The table lists 12 crystals of space group P-4m2 with their transverse speed of sound, Young's modulus and volume per atom. All values were calculated with PBE in the unnamed plane-wave code. The volumes here come from PBE, which usually makes them slightly too large. The densities are therefore slightly too low. Some of these crystals exist only on paper. Calculations like these do not show which ones can be made.

```
crystal,transverse speed of sound (km/s),Young's modulus (GPa),volume per atom (Å³)
InAuSb2,1.0,18.87,33.3
CuHgTeS,1.3,30.81,25.8
MgMnTe2,1.7,31.78,32.6
MgMnSe2,2.0,40.53,25.8
MgMnS2,2.6,50.19,22.0
Sr3CaHg2Sn2,2.0,57.42,32.0
InBSb2,2.1,67.03,26.5
In2AsP,2.4,70.56,28.0
ZnCuO2,2.3,80.06,12.0
Ga2SbP,2.7,88.39,25.1
AlGa3P4,3.7,123.94,20.9
Y2NiPtSb2,2.5,128.44,22.9
```

Of all crystals here, AlGa3P4 has the highest transverse speed of sound. Its value is 3.7 km/s. The lowest transverse speed of sound belongs to InAuSb2, with 1.0 km/s. In most cases, a crystal with a higher transverse speed of sound also has a higher Young's modulus. This is a tendency, not a law. Compare MgMnS2 and ZnCuO2: transverse speed of sound 2.6 km/s and 2.3 km/s, Young's modulus 50.19 GPa and 80.06 GPa. Here the crystal with the higher transverse speed of sound has the lower Young's modulus, against the trend. The transverse speed of sound decreases steadily along MgMnS2 2.6 km/s, MgMnSe2 2.0 km/s, MgMnTe2 1.7 km/s. Here one element goes down a group of the periodic table.